**Distance to the site's neighbours, substitution energy and change in volume per atom of point defects in crystals that contain lead**

The table below lists distance to the site's neighbours, substitution energy and change in volume per atom for 17 point defects in crystals that contain lead. All values were calculated with PET-OMat-S in UPET.

| crystal | crystal structure | defect | mean distance to neighbours (Å) | substitution energy (eV) | change in volume (%) |
|---|---|---|---|---|---|
| Rb2PbO3 | Cmc2_1 | Sn-doped, cell of 36 atoms | 2.09 | -2.179 | -1.026 |
| HfPbO3 | R3c | Al-doped, cell of 30 atoms | 2.06 | -0.676 | -4.356 |
| PbSnS2 | Pmmm | Cl-doped, cell of 24 atoms | 3.13 | -0.511 | 2.403 |
| CdPbTe2 | R-3m | I-doped, cell of 28 atoms | 3.38 | -0.504 | 1.167 |
| Pb3TeS2 | P-3m1 | Se-doped, cell of 24 atoms | 3.14 | -0.325 | -1.364 |
| Sn3Pb3Se5S | P3m1 | In-doped, cell of 48 atoms | 3.04 | 0.107 | -0.170 |
| Ti3PbO7 | P2_1/m | Sb-doped, cell of 44 atoms | 2.30 | 0.473 | -1.079 |
| Pb3SeS2 | P-3m1 | In-doped, cell of 24 atoms | 2.94 | 0.515 | -1.153 |
| Au2PbP2 | Cmcm | Sn-doped, cell of 30 atoms | 2.56 | 0.608 | 4.042 |
| Pb5Se3S2 | C2/m | Bi-doped, cell of 30 atoms | 2.95 | 0.682 | 0.052 |
| SnPb3TeSe3 | Cm | Bi-doped, cell of 32 atoms | 3.17 | 1.234 | 0.218 |
| Pb6Te5Se | C2/m | P-doped, cell of 24 atoms | 2.99 | 1.316 | -2.825 |
| Sn2Pb3S5 | C2/m | Sb-doped, cell of 30 atoms | 3.06 | 1.528 | 2.228 |
| SnPbSeS | Pmm2 | Sb-doped, cell of 32 atoms | 3.08 | 1.549 | 1.037 |
| PbTe | rock salt | W-doped, cell of 32 atoms | 2.89 | 3.783 | -2.385 |
| SrTi2PbO6 | P4mm | Bi-doped, cell of 40 atoms | 2.84 | 4.296 | 3.114 |
| La2TiPbO6 | R-3 | Sb-doped, cell of 40 atoms | 2.02 | 5.090 | 1.462 |

- Knowing the distance to the site's neighbours of a crystal here tells you little about its change in volume per atom.
- For the 5 crystals that contain oxygen, I get a mean distance to the site's neighbours of 2.26 Å. The remaining ones give 3.03 Å.
- With 3.13 Å and 3.14 Å, Cl-doped PbSnS2 and Se-doped Pb3TeS2 are close in distance to the site's neighbours. In change in volume per atom they are not, at 2.403 % against -1.364 %.
- I-doped CdPbTe2 comes out with the largest distance to the site's neighbours, 3.38 Å. At the other end is Sb-doped La2TiPbO6, with 2.02 Å.

These are neutral defects. The energies are given for atoms exchanged with the pure elements.